We calculated the maximum gap near the Fermi level, maximum atomic spin moment, distance to the site's neighbours and change in volume per atom of 12 point defects in crystals that contain magnesium with r2SCAN, using the unnamed code, and collected the results in the table below.

```
crystal   crystal structure                      defect  max. gap near the Fermi level (eV)  max. spin moment of an atom (μB)  mean distance to neighbours (Å)  change in volume (%)
Mg2CdSe3                 Cc                    5.56% As                                1.40                             0.420                           2.6343                  0.30
MgCdSeS                Pmm2  As-doped, cell of 32 atoms                                1.13                             0.347                           2.6264                  0.98
Mg2TiO4              spinel                    12.5% Cl                                2.78                             0.367                           2.4150                  9.05
MgVO2                  C2/m  Sr-doped, cell of 32 atoms                                1.33                             2.328                           2.3195                  5.00
MgSiO3                 Pnma  As-doped, cell of 40 atoms                                2.08                             0.343                           2.2939                  6.42
MgO               rock salt                    6.25% Au                                1.77                             0.499                           2.2665                  3.74
MgMoO4                 C2/m   P-doped, cell of 48 atoms                                1.46                             0.403                           2.2299                  4.73
Mg4NiO5                C2/m  Fe-doped, cell of 50 atoms                                1.51                             3.518                           2.1395                  0.47
Mg2ZnO3               P-3m1   N-doped, cell of 24 atoms                                2.97                             0.488                           2.1167                  0.66
Mg2ZrO4               I-42d                     12.5% N                                1.89                             0.638                           2.0547                  2.50
MgSnO3                  R-3                      25% Al                                3.75                             0.172                           1.9422                 -3.72
Mg2SiO4               P-3m1   F-doped, cell of 42 atoms                                3.10                             0.122                           1.9193                  1.86
```

Of all entries, Mg2CdSe3 with 5.56% As has the largest distance to the site's neighbours (2.6343 Å) and F-doped Mg2SiO4 the smallest distance to the site's neighbours (1.9193 Å). Ordering the crystals by rising distance to the site's neighbours puts them roughly in order of falling maximum gap near the Fermi level. Compare Mg2TiO4 with 12.5% Cl and P-doped MgMoO4. The distance to the site's neighbours is 2.4150 Å for Mg2TiO4 with 12.5% Cl and 2.2299 Å for P-doped MgMoO4, so Mg2TiO4 with 12.5% Cl has the larger distance to the site's neighbours. Still, its maximum gap near the Fermi level of 2.78 eV is larger than the 1.46 eV of P-doped MgMoO4. The distance to the site's neighbours of Fe-doped Mg4NiO5 (2.1395 Å) is close to that of N-doped Mg2ZnO3 (2.1167 Å). Their maximum gap near the Fermi level, however, differs clearly, at 1.51 eV against 2.97 eV.